### Calculated mean nearest-neighbour distance and shear modulus of crystals of three elements

The table below lists the mean nearest-neighbour distance and shear modulus of 10 crystals of three elements, all calculated with revPBE in SIESTA 5.4.2.

<table>
<tr><th>crystal</th><th>mean nearest-neighbour distance (Å)</th><th>shear modulus (GPa)</th></tr>
<tr><td>K4HgAs2 (R-3m)</td><td>3.05</td><td>7.52</td></tr>
<tr><td>CaAg2O2 (C2/c)</td><td>2.15</td><td>11.87</td></tr>
<tr><td>MgCd3Se4 (P3m1)</td><td>2.69</td><td>14.13</td></tr>
<tr><td>CaPbO2 (Pmma)</td><td>2.43</td><td>30.18</td></tr>
<tr><td>Al3Sb2As (Imm2)</td><td>2.58</td><td>32.52</td></tr>
<tr><td>Al3SbAs2 (Imm2)</td><td>2.54</td><td>35.93</td></tr>
<tr><td>MgZnF4 (Cmmm)</td><td>2.07</td><td>40.28</td></tr>
<tr><td>TaIrO4 (Cmmm)</td><td>2.02</td><td>70.35</td></tr>
<tr><td>ScGaO3 (R32)</td><td>2.03</td><td>74.88</td></tr>
<tr><td>Zr4HfN5 (I4/m)</td><td>2.28</td><td>143.60</td></tr>
</table>

The shear modulus is highest for Zr4HfN5, at 143.60 GPa, and lowest for K4HgAs2, at 7.52 GPa. There is a general tendency in the table for the mean nearest-neighbour distance to decrease as the shear modulus increases. Not every pair follows the trend. Compare Al3Sb2As and CaAg2O2: the shear modulus is 32.52 GPa for Al3Sb2As and 11.87 GPa for CaAg2O2, while the mean nearest-neighbour distance is 2.58 Å and 2.15 Å, so here the mean nearest-neighbour distance is larger for the crystal whose shear modulus is higher.